### Computed minimum direct gap and effective electron mass for crystals that contain gold

Using FLEUR MaX-R8.1 at the WC level, we calculated the minimum direct gap and effective electron mass of 7 crystals that contain gold. The table summarizes the results. Before the calculations, each crystal structure was relaxed with PBEsol.

```
crystal,minimum direct gap (eV),electron mass (mₑ)
NbAu3Se4 (P-43m),0.86,0.19
CsAu (CsCl type),1.38,0.22
HfAlAu (half-Heusler),0.67,0.31
NbAu3Te3Se (R3m),1.23,0.51
LiAuS2 (Pnnm),1.34,0.80
GaAuO3 (C2/c),1.66,0.90
AlAuO3 (C2/c),1.69,0.98
```

A larger minimum direct gap mostly goes with a larger effective electron mass. Compared with NbAu3Te3Se, CsAu has a larger minimum direct gap, 1.38 eV against 1.23 eV, and nevertheless a smaller effective electron mass, 0.22 mₑ against 0.51 mₑ. AlAuO3 has the largest minimum direct gap in the table at 1.69 eV, while HfAlAu has the smallest at 0.67 eV.